# Point defects in crystals that contain sulfur compared by gap between filled and empty levels and pair interaction energy

For 6 point defects in crystals that contain sulfur we calculated the gap between filled and empty levels and pair interaction energy with PBEsol, using the unnamed plane-wave code. The results are collected in the table below.

```json
[
  {"crystal": "ZnS", "crystal structure": "wurtzite", "defect": "middle pair of B dopants, cell of 36 atoms", "gap between filled and empty levels (eV)": 0.0, "pair interaction energy, negative for attraction (eV)": -0.287},
  {"crystal": "Zn2Cd2SeS3", "crystal structure": "R3m", "defect": "close pair of Mg dopants, cell of 48 atoms", "gap between filled and empty levels (eV)": 0.6, "pair interaction energy, negative for attraction (eV)": 0.016},
  {"crystal": "Li3NbS4", "crystal structure": "P-43m", "defect": "far pair of Cu dopants, cell of 32 atoms", "gap between filled and empty levels (eV)": 2.0, "pair interaction energy, negative for attraction (eV)": 0.129},
  {"crystal": "PtS", "crystal structure": "P4_2/m", "defect": "close pair of Sb dopants, cell of 32 atoms", "gap between filled and empty levels (eV)": 0.0, "pair interaction energy, negative for attraction (eV)": -0.904},
  {"crystal": "NbTl3S4", "crystal structure": "I-43m", "defect": "far pair of Hg dopants, cell of 32 atoms", "gap between filled and empty levels (eV)": 0.9, "pair interaction energy, negative for attraction (eV)": -0.741},
  {"crystal": "In2SeS2", "crystal structure": "I4_1md", "defect": "middle pair of Po dopants, cell of 40 atoms", "gap between filled and empty levels (eV)": 1.3, "pair interaction energy, negative for attraction (eV)": 0.013}
]
```

In most rows, a larger gap between filled and empty levels is paired with a higher pair interaction energy. Treat this as a tendency, not a rule. When NbTl3S4 (far pair of Hg dopants) and ZnS (middle pair of B dopants) are compared, the tendency is reversed: NbTl3S4 (far pair of Hg dopants) has the larger gap between filled and empty levels, 0.9 eV against 0.0 eV, yet its pair interaction energy is lower, -0.741 eV against -0.287 eV.